The table lists the transverse speed of sound, effective electron mass and bulk modulus of 12 crystals of space group Pnma. All values were calculated with PBEsol in the unnamed plane-wave code.

| crystal | transverse speed of sound (km/s) | electron mass (mₑ) | bulk modulus (GPa) |
|---|---|---|---|
| Ca3GeS | 2.8 | 1.045 | 44 |
| ZrO2 | 2.7 | 1.041 | 118 |
| Cu2HIO | 1.5 | 0.213 | 32 |
| CsSnCl3 | 1.4 | 0.841 | 17 |
| SnSeO4 | 1.5 | 0.933 | 22 |
| LaInSe3 | 1.8 | 0.344 | 57 |
| ScTa3O9 | 3.2 | 1.086 | 147 |
| Ba2SiO4 | 2.5 | 0.552 | 78 |
| LaLuSe3 | 2.0 | 0.939 | 61 |
| TlAgSe | 1.2 | 0.182 | 54 |
| Bi2SeS2 | 1.4 | 0.304 | 38 |
| TiO2 | 3.0 | 2.415 | 72 |

- A higher transverse speed of sound tended to go with a larger effective electron mass in this table.
- An example that did not follow was Cu2HIO against CsSnCl3. The transverse speed of sound was 1.5 km/s for Cu2HIO and 1.4 km/s for CsSnCl3, yet the effective electron mass of Cu2HIO (0.213 mₑ) was smaller than that of CsSnCl3 (0.841 mₑ).
- The transverse speed of sound ranged from 1.2 km/s for TlAgSe to 3.2 km/s for ScTa3O9.
- The 5 crystals that contain selenium averaged 1.6 km/s in transverse speed of sound, while all other crystals averaged 2.4 km/s.